Crystals that contain arsenic: calculated Young's modulus, bulk modulus, formation energy and density

Calculated with PET-MAD-S 1.6 in UPET 0.3.1, the Young's modulus, bulk modulus, formation energy and density of 16 crystals that contain arsenic are collected in the table below. Not all of these crystals are known to be makeable. Calculations of this kind do not settle the question, and some exist only on paper.

```
crystal                Young's modulus (GPa)  bulk modulus (GPa)  formation energy (eV/atom)  density (g/cm³)
Li4AsH (I4_1/a)                           38                  27                     −0.6039              1.9
Sc2AlGa3As6 (P31m)                        52                  63                     −0.6153              4.3
MgGeSbAs (I2_12_12_1)                     60                  48                     −0.2142              4.4
Ga2In4Sb3As3 (C2)                         67                  50                     −0.2912              5.6
Al2In2BiAs3 (Pm)                          71                  55                     −0.3349              5.4
In4AsP3 (Cm)                              75                  63                     −0.3662              4.9
CaCuAs (P4/nmm)                           95                  61                     −0.8676              5.1
SrPd2AsP (I4mm)                          102                  84                     −0.8717              7.2
Ca3Ag3AsP2 (P-6)                         102                  67                     −0.8840              5.3
Al3Ga2As4P (I-4m2)                       103                  68                     −0.5652              4.1
Al5Ga2As5P2 (R3m)                        105                  70                     −0.5938              3.8
Al5GaIn2As5N3 (Pm)                       122                  90                     −0.4931              4.8
Ru2Mo2As3C (P3m1)                        184                 167                      0.1140              9.4
AlGa2AsN2 (C222_1)                       191                 133                     −0.5040              5.2
Nb2AsP (Cm)                              239                 162                     −0.9540              7.2
TaNbAsN (Cm)                             351                 216                     −0.8078             10.8
```

The highest Young's modulus in the table belongs to TaNbAsN (351 GPa), the lowest to Li4AsH (38 GPa). As a general tendency, a higher Young's modulus goes with a higher bulk modulus in this table.

Compare Al2In2BiAs3 with Sc2AlGa3As6. The Young's modulus of Al2In2BiAs3 is higher (71 GPa against 52 GPa), yet its bulk modulus (55 GPa) is lower than that of Sc2AlGa3As6 (63 GPa). Splitting the table, the 3 crystals that contain nitrogen average 221 GPa in Young's modulus, while the remaining ones average 99 GPa.